Band gap, ionisation energy and electron affinity of films with (11-20) faces that contain selenium

The table lists the band gap, ionisation energy and electron affinity of 14 films with (11-20) faces that contain selenium. All values were calculated with r2SCAN in VASP.

| crystal | crystal structure | film | band gap (eV) | ionisation energy (eV) | electron affinity (eV) |
|---|---|---|---|---|---|
| SnPbTeSe(11-20) | R3m | 8.8 Å | 1.079 | 4.683 | 3.60 |
| Sn3Te2Se(11-20) | P-3m1 | 4.4 Å | 1.222 | 4.878 | 3.66 |
| MgHgSe2(11-20) | R3m | 10.7 Å | 1.482 | 5.928 | 4.45 |
| MnZn4Se5(11-20) | R3m | 8.2 Å | 1.635 | 5.497 | 3.86 |
| MgCdSe2(11-20) | R-3m | 3.9 Å | 1.680 | 5.603 | 3.92 |
| CdHg2Te2Se(11-20) | P3m1 | 4.6 Å | 1.784 | 5.432 | 3.65 |
| MgPbTeSe(11-20) | R3m | 8.5 Å | 1.909 | 5.264 | 3.36 |
| Tl3AsSe3(11-20) | R3m | 4.9 Å | 2.059 | 4.634 | 2.57 |
| Zn2TeSe(11-20) | R3m | 6.2 Å | 2.116 | 5.674 | 3.56 |
| MgSnPbSe3(11-20) | P3m1 | 4.1 Å | 2.240 | 5.255 | 3.01 |
| MgCdSeS(11-20) | P3m1 | 12.5 Å | 2.385 | 6.165 | 3.78 |
| ZnCdSeS(11-20) | R3m | 4.0 Å | 2.674 | 6.197 | 3.52 |
| Zn2BeSeS2(11-20) | P3m1 | 7.5 Å | 3.195 | 6.202 | 3.01 |
| Zn2SeS(11-20) | P3m1 | 3.9 Å | 3.445 | 6.393 | 2.95 |

The ionisation energy ranges from 4.634 eV for Tl3AsSe3(11-20) to 6.393 eV for Zn2SeS(11-20). Crystals with a larger band gap mostly have a higher ionisation energy as well.

The trend fails for MgSnPbSe3(11-20) and MgHgSe2(11-20). Their band gap values are 2.240 eV and 1.482 eV. Their ionisation energy values are 5.255 eV and 5.928 eV. The ionisation energy of MgSnPbSe3(11-20) is lower, although its band gap is larger. The mean ionisation energy is 6.239 eV for the 4 crystals that contain sulfur. For the others it is 5.285 eV.